The table below lists the formation energy and Grüneisen parameter of 6 crystals of space group Fm-3m, all calculated with PBEsol in VASP 6.6.1.

| crystal | formation energy (eV/atom) | Grüneisen parameter at 300 K |
|---|---|---|
| V3Cr | -0.0375 | 1.6 |
| Li3Au | -0.3718 | 1.6 |
| RbKMg2F6 | -3.3050 | 1.5 |
| Nb3V | 0.0483 | 1.7 |
| VMo3 | -0.1011 | 1.6 |
| Ta3W | -0.0392 | 1.7 |

On the whole, a higher formation energy goes along with a larger Grüneisen parameter in this set. One pair that goes against the trend is V3Cr and Ta3W. The formation energy is -0.0375 eV/atom for V3Cr and -0.0392 eV/atom for Ta3W, while the Grüneisen parameter is 1.6 and 1.7, so the Grüneisen parameter of V3Cr is smaller despite its higher formation energy.

Of all the entries, Nb3V shows the highest formation energy (0.0483 eV/atom) and RbKMg2F6 the lowest (-3.3050 eV/atom). Splitting the table, the 3 crystals that contain vanadium come to a mean formation energy of -0.0301 eV/atom, and the others to -1.2387 eV/atom.